### Computed shear modulus and volume per atom for a set of crystals that contain copper

For 16 crystals that contain copper, the shear modulus and volume per atom were calculated with PET-OMat-S in UPET. The values are given below.

\begin{tabular}{lrr}
\hline
crystal & shear modulus (GPa) & volume per atom (Å³) \\
\hline
ZnCdCu4Pb2Te8 (Amm2) & 13.52 & 31.045 \\
In2Cu2Te3S (C2) & 19.53 & 28.536 \\
In4CuAuSn4 (C2) & 13.10 & 25.076 \\
Cu2AuSn3 (P-3m1) & 25.21 & 20.809 \\
Cu6BiPS8 (F-43m) & 18.52 & 19.154 \\
HfCuSn (P-62m) & 49.45 & 18.730 \\
CuAg3 (I4/mmm) & 18.31 & 16.378 \\
ZrNbCu2 (Pmma) & 25.82 & 16.355 \\
Ta2AlCu (P4/mmm) & 60.06 & 15.884 \\
CuAuPd (P2/m) & 34.17 & 15.181 \\
MnInNiCu (P4/mmm) & 28.48 & 14.275 \\
Ni4CuAgSn2 (R-3m) & 23.84 & 14.024 \\
Al6Ni2CuPt3 (Cmmm) & 45.20 & 13.690 \\
Al3Cu2Ir (P4/mmm) & 31.54 & 13.424 \\
Al3Co3CuPt (P4mm) & 78.57 & 12.199 \\
Al2Ni5Cu (I4/mmm) & 83.34 & 11.365 \\
\hline
\end{tabular}

- Where the volume per atom is larger, the shear modulus is mostly lower.
- Against the tendency, the shear modulus of HfCuSn is higher than that of Ni4CuAgSn2 (49.45 GPa against 23.84 GPa), although HfCuSn has the larger volume per atom (18.730 Å³ against 14.024 Å³).
- A mean shear modulus of 59.74 GPa is found for the 5 crystals that contain aluminium, against 24.54 GPa for the rest.